Density of states near the Fermi level and work function across films with (001) faces

What follows is a table of 17 films with (001) faces. The density of states near the Fermi level and work function in it were calculated at the r2SCAN level with GPAW. The crystal structures were relaxed beforehand with PBE, not with the method used for these values.

```json
[
  {"crystal": "Na(001)", "crystal structure": "Pm-3n", "film": "14.1 Å", "DOS within 0.2 eV of the Fermi level (states/eV per atom)": 0.484, "work function (eV)": 2.60},
  {"crystal": "LiCoAs(001)", "crystal structure": "P4/nmm", "film": "12.3 Å", "DOS within 0.2 eV of the Fermi level (states/eV per atom)": 0.684, "work function (eV)": 2.92},
  {"crystal": "NaHg(001)", "crystal structure": "Cmcm", "film": "8.0 Å", "DOS within 0.2 eV of the Fermi level (states/eV per atom)": 0.443, "work function (eV)": 2.92},
  {"crystal": "CaSi(001)", "crystal structure": "Cmcm", "film": "15.6 Å", "DOS within 0.2 eV of the Fermi level (states/eV per atom)": 0.208, "work function (eV)": 3.24},
  {"crystal": "Al2Mo3Ge4(001)", "crystal structure": "–", "film": "12 Å, Al at the surface", "DOS within 0.2 eV of the Fermi level (states/eV per atom)": 0.745, "work function (eV)": 3.48},
  {"crystal": "Ta3Nb2C5(001)", "crystal structure": "–", "film": "11 Å, Nb at the surface", "DOS within 0.2 eV of the Fermi level (states/eV per atom)": 0.314, "work function (eV)": 3.54},
  {"crystal": "Mo(001)", "crystal structure": "bcc", "film": "7.9 Å", "DOS within 0.2 eV of the Fermi level (states/eV per atom)": 1.366, "work function (eV)": 3.86},
  {"crystal": "Al2Ga(001)", "crystal structure": "Immm", "film": "4.3 Å", "DOS within 0.2 eV of the Fermi level (states/eV per atom)": 0.401, "work function (eV)": 4.38},
  {"crystal": "Al4Cu(001)", "crystal structure": "C2/m", "film": "5.9 Å", "DOS within 0.2 eV of the Fermi level (states/eV per atom)": 0.379, "work function (eV)": 4.45},
  {"crystal": "PdGe(001)", "crystal structure": "Pnma", "film": "6.3 Å", "DOS within 0.2 eV of the Fermi level (states/eV per atom)": 0.493, "work function (eV)": 4.45},
  {"crystal": "Cu2Pt(001)", "crystal structure": "Immm", "film": "11.9 Å", "DOS within 0.2 eV of the Fermi level (states/eV per atom)": 0.454, "work function (eV)": 4.47},
  {"crystal": "AlCu2Ru2(001)", "crystal structure": "–", "film": "7 Å, Cu at the surface", "DOS within 0.2 eV of the Fermi level (states/eV per atom)": 1.048, "work function (eV)": 4.72},
  {"crystal": "AlAs(001)", "crystal structure": "rock salt", "film": "15.9 Å", "DOS within 0.2 eV of the Fermi level (states/eV per atom)": 0.379, "work function (eV)": 4.82},
  {"crystal": "AgAu4(001)", "crystal structure": "–", "film": "7 Å, Au at the surface", "DOS within 0.2 eV of the Fermi level (states/eV per atom)": 0.248, "work function (eV)": 4.96},
  {"crystal": "KNiS2(001)", "crystal structure": "C2/c", "film": "10.2 Å", "DOS within 0.2 eV of the Fermi level (states/eV per atom)": 0.734, "work function (eV)": 4.99},
  {"crystal": "Co2MoB4(001)", "crystal structure": "Immm", "film": "6.2 Å", "DOS within 0.2 eV of the Fermi level (states/eV per atom)": 0.580, "work function (eV)": 5.10},
  {"crystal": "Au(001)", "crystal structure": "fcc", "film": "6.2 Å", "DOS within 0.2 eV of the Fermi level (states/eV per atom)": 0.353, "work function (eV)": 5.15}
]
```

Of all the entries, CaSi(001) has the lowest density of states near the Fermi level (0.208 states/eV per atom), while Mo(001) has the highest (1.366 states/eV per atom). Work function and density of states near the Fermi level don't seem to be connected in any obvious way here. Although AgAu4(001) and KNiS2(001) nearly match in work function (4.96 eV, 4.99 eV), their density of states near the Fermi level values of 0.248 states/eV per atom and 0.734 states/eV per atom are clearly apart. Splitting the table helps here: 3 crystals contain molybdenum, with a mean density of states near the Fermi level of 0.897 states/eV per atom, while the others average 0.473 states/eV per atom.